For 18 crystals that contain magnesium we calculated the formation energy, volume per atom, Poisson's ratio and longitudinal speed of sound with SevenNet-0, using SevenNet 0.13.0, and the results are collected in the following table.

```
crystal               formation energy (eV/atom)  volume per atom (Å³)  Poisson's ratio  longitudinal speed of sound (km/s)
MgHgTeSe (P3m1)                            -0.58                32.358             0.38                               3.048
Mg6CdSn (P4/mmm)                           -0.09                22.471             0.42                               3.712
Li2MgSnSe2S2 (Pc)                          -1.00                24.604             0.32                               3.854
CaMgAsBr (Pmm2)                            -1.09                32.868             0.35                               4.005
MgZn2SnO4 (C2/m)                           -1.48                12.152             0.35                               4.698
Mg3ZnSe4 (Cmmm)                            -1.01                20.622             0.32                               4.803
MgGeAsP (I2_12_12_1)                       -0.31                23.973             0.35                               4.810
Mg2SnF6 (P-62m)                            -2.96                13.956             0.33                               4.847
Mg5Sn2O7 (C2/m)                            -2.16                12.939             0.25                               5.184
MgZn3Cd2O6 (Cm)                            -1.51                13.764             0.37                               5.375
Mg2ZnCd2O5 (Cm)                            -1.75                14.064             0.36                               5.524
Mg3AsP (Cmme)                              -0.52                23.075             0.26                               6.078
MgAlGa3CdO8 (R3m)                          -2.11                11.113             0.34                               6.698
MgZr4ZnO10 (Amm2)                          -3.01                14.004             0.34                               6.743
MgGeO3 (C2/m)                              -2.18                11.287             0.26                               6.822
Mg2HfSiO6 (R3)                             -2.92                10.308             0.27                               6.834
MgAlInO4 (R3m)                             -2.43                11.548             0.33                               6.978
MgTiO3 (R-3c)                              -2.88                10.519             0.30                               8.998
```

The longitudinal speed of sound and the volume per atom mostly move in opposite directions here. The tendency does not hold everywhere. Compare Mg3AsP and MgZn2SnO4: the longitudinal speed of sound is 6.078 km/s for Mg3AsP and 4.698 km/s for MgZn2SnO4, while the volume per atom is 23.075 Å³ for Mg3AsP and 12.152 Å³ for MgZn2SnO4, so the volume per atom of Mg3AsP is larger. The mean longitudinal speed of sound is 6.385 km/s for the 10 crystals that contain oxygen and 4.395 km/s for those that do not.